With r2SCAN in VASP, the density and net spin moment per atom were calculated for 11 crystals that contain nickel. The table collects the results.

```
crystal              density (g/cm³)  net moment per atom (μB)
NiCN2 (Cmcm)                     4.2                     0.000
NiF2 (rutile)                    4.9                     0.000
Al6CoNi4Pt (P4/mmm)              7.4                     0.049
Sr2NiReO6 (I4/m)                 7.0                     0.300
NiPd3 (C2/c)                    11.1                     0.500
Co2NiCu (Pmm2)                   9.1                     1.062
FeNi3 (Fm-3m)                    8.8                     1.181
FeNi2Pt (Pm)                    12.5                     1.249
Fe3CoNi6Pt2 (Pm)                11.3                     1.313
MnNi3 (I4/mmm)                   8.5                     1.403
Fe3Co2Ni7 (P-4m2)                8.9                     1.421
```

The highest density in the table belongs to FeNi2Pt, at 12.5 g/cm³, and the lowest to NiCN2, at 4.2 g/cm³. Crystals with a larger net spin moment per atom mostly have a higher density as well, though the rule does not hold for every pair. Against this tendency, MnNi3 has a larger net spin moment per atom than NiPd3 (1.403 μB against 0.500 μB) but a lower density (8.5 g/cm³ against 11.1 g/cm³). The 4 crystals that contain iron have a mean density of 10.4 g/cm³. For the others, the mean is 7.5 g/cm³.